# Formation energy, mean nearest-neighbour distance, Fermi velocity and density computed for crystals of space group P4mm

For 7 crystals of space group P4mm, formation energy, mean nearest-neighbour distance, Fermi velocity and density were computed at the PBE+D3(BJ) level with Quantum ESPRESSO, as listed below.

| crystal | formation energy (eV/atom) | mean nearest-neighbour distance (Å) | mean Fermi velocity (×10⁵ m/s) | density (g/cm³) |
|---|---|---|---|---|
| GaInO2 | -1.036 | 2.055 | 2.88 | 5.891 |
| CuSbSe2 | -0.009 | 2.543 | 9.19 | 6.326 |
| AuSbSe2 | 0.024 | 2.644 | 9.42 | 8.182 |
| GaHgO2 | -0.599 | 2.067 | 4.19 | 8.473 |
| CuBiO2 | -0.707 | 2.121 | 5.27 | 8.984 |
| GaAuO2 | -0.364 | 2.065 | 2.21 | 9.405 |
| HgBiO2 | -0.547 | 2.288 | 1.56 | 10.242 |

A higher formation energy tends to go with a larger mean nearest-neighbour distance in this set. The trend breaks for GaAuO2 and CuBiO2. Although the formation energy of GaAuO2 is higher, at -0.364 eV/atom against -0.707 eV/atom, its mean nearest-neighbour distance of 2.065 Å is smaller than the 2.121 Å of CuBiO2. Of all entries, AuSbSe2 reaches the largest mean nearest-neighbour distance (2.644 Å), while GaInO2 has the smallest (2.055 Å).